## Effective hole mass and formation energy across crystals that contain aluminium

Using VASP with optB86b-vdW, we obtained the effective hole mass and formation energy of 7 crystals that contain aluminium, listed in the table below.

```
crystal                   hole mass (mₑ)  formation energy (eV/atom)
Al3Ga3WO12 (R3)                    2.253                      -2.495
YAlO3 (cubic perovskite)           0.750                      -3.506
Zn2AlAgS4 (I-42m)                  0.566                      -0.881
Al2TeSe (R3m)                      0.348                      -0.519
Al6SbAs3P2 (P3m1)                  0.287                      -0.445
AlBSbP (P3m1)                      0.267                      -0.091
AlGaSbP (P222_1)                   0.158                      -0.263
```

Of all entries, Al3Ga3WO12 has the largest effective hole mass, 2.253 mₑ, and AlGaSbP the smallest, 0.158 mₑ. The table shows a tendency for the effective hole mass to drop as the formation energy rises. An exception appears between Al3Ga3WO12 (formation energy -2.495 eV/atom, effective hole mass 2.253 mₑ) and YAlO3 (formation energy -3.506 eV/atom, effective hole mass 0.750 mₑ). The formation energy is higher for Al3Ga3WO12, but its effective hole mass is larger. The 3 crystals that contain antimony have a mean effective hole mass of 0.237 mₑ, the others one of 0.979 mₑ.